**Computed volume per atom, maximum zone-centre phonon frequency without LO shift, band gap and maximum atomic spin moment for a set of crystals with the half-Heusler structure**

The table below lists the volume per atom, maximum zone-centre phonon frequency without LO shift, band gap and maximum atomic spin moment of 7 crystals with the half-Heusler structure, all calculated with r2SCAN in VASP 6.6.1.

```
crystal  volume per atom (Å³)  max. phonon at Γ, no LO shift (cm⁻¹)  band gap (eV)  max. spin moment of an atom (μB)
CoMoSi                  13.99                                323.46            0.0                              0.49
PdMoSi                  17.15                                243.41            0.0                              1.74
MnPtAs                  17.94                                198.45            0.0                              4.06
MnGaPt                  17.83                                197.16            0.0                              4.07
MnPtSn                  19.95                                184.46            0.0                              4.08
MnAuSn                  21.27                                156.78            0.0                              4.22
GdNiSb                  21.62                                164.41            0.3                              6.83
```

Sorting the crystals by maximum atomic spin moment reveals a general tendency for the volume per atom to be larger where the maximum atomic spin moment is larger. The trend does not hold for every pair. For MnGaPt the maximum atomic spin moment is 4.07 μB, larger than the 4.06 μB of MnPtAs, but the volume per atom of MnGaPt is 17.83 Å³, which is smaller than the 17.94 Å³ found for MnPtAs. Among all entries, the largest volume per atom is found for GdNiSb and the smallest volume per atom for CoMoSi, with values of 21.62 Å³ and 13.99 Å³ respectively.